**Crystals of space group P3m1 compared by Poisson's ratio, transverse speed of sound, mean nearest-neighbour distance and maximum zone-centre phonon frequency without LO shift**

Below are the Poisson's ratio, transverse speed of sound, mean nearest-neighbour distance and maximum zone-centre phonon frequency without LO shift of 19 crystals of space group P3m1, all calculated in MACE at the MACE-MPA-0 level.

| crystal | Poisson's ratio | transverse speed of sound (km/s) | mean nearest-neighbour distance (Å) | max. phonon at Γ, no LO shift (cm⁻¹) |
|---|---|---|---|---|
| PdPtBiSb | 0.381 | 1.504 | 2.784 | 163.57 |
| AlGaBi2 | 0.331 | 1.619 | 2.773 | 241.74 |
| In3SbAsP | 0.331 | 1.911 | 2.673 | 292.92 |
| In5Cu6Ag | 0.460 | 0.798 | 2.661 | 203.01 |
| InNi2AgSb | 0.309 | 2.133 | 2.619 | 194.26 |
| ZnCdHgSe3 | 0.348 | 1.558 | 2.594 | 199.32 |
| NiRh2Ru | 0.300 | 3.249 | 2.579 | 250.66 |
| InCoCu | 0.398 | 1.694 | 2.573 | 194.96 |
| CoNiRu2 | 0.271 | 3.431 | 2.534 | 252.70 |
| ZrTiMo2N4 | 0.299 | 4.454 | 2.175 | 593.06 |
| TiMoCN | 0.338 | 4.100 | 2.158 | 529.02 |
| CaTiSO2 | 0.341 | 3.294 | 2.137 | 573.97 |
| HfCrCN | 0.306 | 3.024 | 2.136 | 548.91 |
| TiRuMo2N4 | 0.294 | 4.198 | 2.130 | 573.45 |
| NbMoN | 0.440 | 1.896 | 2.127 | 495.43 |
| Ga2PN | 0.273 | 2.757 | 2.090 | 383.41 |
| Al2CS | 0.277 | 4.629 | 2.031 | 705.48 |
| Zn3CuO4 | 0.388 | 2.381 | 1.988 | 490.97 |
| Si7C5 | 0.226 | 5.539 | 1.859 | 716.13 |

Crystals with a higher maximum zone-centre phonon frequency without LO shift mostly have a higher transverse speed of sound as well. NbMoN goes against this: its maximum zone-centre phonon frequency without LO shift is higher than that of NiRh2Ru (495.43 cm⁻¹ against 250.66 cm⁻¹), yet its transverse speed of sound is lower (1.896 km/s against 3.249 km/s). The 4 crystals that contain carbon have a mean transverse speed of sound of 4.323 km/s, the others one of 2.458 km/s. Si7C5 has the highest transverse speed of sound in the table, 5.539 km/s, and In5Cu6Ag the lowest, 0.798 km/s.